# Crystals of space group P4/mmm that contain oxygen: effective hole mass, effective electron mass and density

Set out below are the effective hole mass, effective electron mass and density of 7 crystals of space group P4/mmm that contain oxygen. Every value was calculated with GPAW 26.7.0, using PBEsol.

| crystal | hole mass (mₑ) | electron mass (mₑ) | density (g/cm³) |
|---|---|---|---|
| CaZrAl2O6 | 0.78 | 0.6 | 4.773 |
| ZrTiSn2O6 | 0.34 | 0.2 | 6.038 |
| KScTi2O6 | 1.16 | 0.7 | 4.060 |
| TiPb3O6 | 0.56 | 0.2 | 9.366 |
| LuYAl2O6 | 0.73 | 0.4 | 6.928 |
| HfSnSO2 | 0.12 | 0.1 | 7.052 |
| Sc2BiBrO4 | 1.23 | 0.8 | 5.106 |

Of the crystals in the table, TiPb3O6 has the highest density, at 9.366 g/cm³, and KScTi2O6 the lowest, at 4.060 g/cm³. In most cases, the crystal with the higher density of a given pair is the one with the smaller effective electron mass. The tendency does not hold for TiPb3O6 and HfSnSO2. Although the density of TiPb3O6 is higher (9.366 g/cm³ as against 7.052 g/cm³), its effective electron mass of 0.2 mₑ is larger than the 0.1 mₑ of HfSnSO2. With densities of 6.928 g/cm³ and 7.052 g/cm³, LuYAl2O6 and HfSnSO2 are hardly distinguishable in this respect, yet the effective electron mass is 0.4 mₑ for the one and 0.1 mₑ for the other.